The change in volume per atom, substitution energy and maximum gap near the Fermi level shown here were calculated for 16 chlorine-doped crystals with VASP at the PBEsol level.

| crystal | crystal structure | defect | change in volume (%) | substitution energy (eV) | max. gap near the Fermi level (eV) |
|---|---|---|---|---|---|
| GeO2 | P4_2/mnm | Cl-doped, cell of 24 atoms | 8.532 | 4.95 | 0.7 |
| LiBO2 | P2_1/c | Cl-doped, cell of 32 atoms | 7.080 | 4.80 | 2.4 |
| Na2Zn2O3 | P4_32_12 | Cl-doped, cell of 28 atoms | 6.903 | 1.96 | 1.2 |
| Al3GaO6 | R3 | Cl-doped, cell of 40 atoms | 4.916 | 7.30 | 3.8 |
| SrTiO3 | P4/mbm | Cl-doped, cell of 30 atoms | 4.347 | 3.53 | 1.8 |
| SiC | P6_3mc | Cl-doped, cell of 32 atoms | 4.011 | 4.17 | 1.0 |
| MgZn5O6 | P31m | Cl-doped, cell of 36 atoms | 3.809 | 2.26 | 1.1 |
| Nb4Ag2O11 | R3c | Cl-doped, cell of 34 atoms | 3.631 | 4.13 | 2.0 |
| ZrTi3O8 | Cm | Cl-doped, cell of 36 atoms | 2.740 | 3.02 | 2.5 |
| ZnCdSeS | P3m1 | Cl-doped, cell of 36 atoms | 2.411 | 0.80 | 0.5 |
| Zn3Al2S6 | R3 | Cl-doped, cell of 33 atoms | 1.858 | 1.46 | 2.3 |
| Zn6TeSe3S2 | Pm | Cl-doped, cell of 24 atoms | 1.476 | 1.12 | 0.5 |
| Cd4Te3Se | Pmm2 | Cl-doped, cell of 32 atoms | 1.405 | 0.52 | 0.4 |
| Zn2SeS | P3m1 | Cl-doped, cell of 32 atoms | 1.108 | 1.25 | 1.4 |
| Sn2SeS3 | Imm2 | Cl-doped, cell of 24 atoms | 0.319 | -0.56 | 0.4 |
| Li5GaTeN2 | P4/mmm | Cl-doped, cell of 36 atoms | -1.439 | -1.37 | 0.3 |

Cl-doped Al3GaO6 and Cl-doped Li5GaTeN2 mark the two ends of the range in substitution energy, with 7.30 eV and -1.37 eV. A larger change in volume per atom tends to come with a higher substitution energy. Cl-doped Na2Zn2O3 and Cl-doped Nb4Ag2O11 go against this. Cl-doped Na2Zn2O3 has the larger change in volume per atom (6.903 % against 3.631 %), yet its substitution energy, 1.96 eV, is lower than that of Cl-doped Nb4Ag2O11, 4.13 eV. A further case is Cl-doped LiBO2 against Cl-doped Al3GaO6. Although Cl-doped LiBO2 has the larger change in volume per atom (7.080 % versus 4.916 %), its substitution energy is lower, at 4.80 eV compared with 7.30 eV for Cl-doped Al3GaO6. Crystals that contain oxygen, 8 in number, average 3.99 eV in substitution energy, compared with 0.92 eV for the rest. Each defect is neutral. Its energy assumes that atoms are exchanged with the pure elements.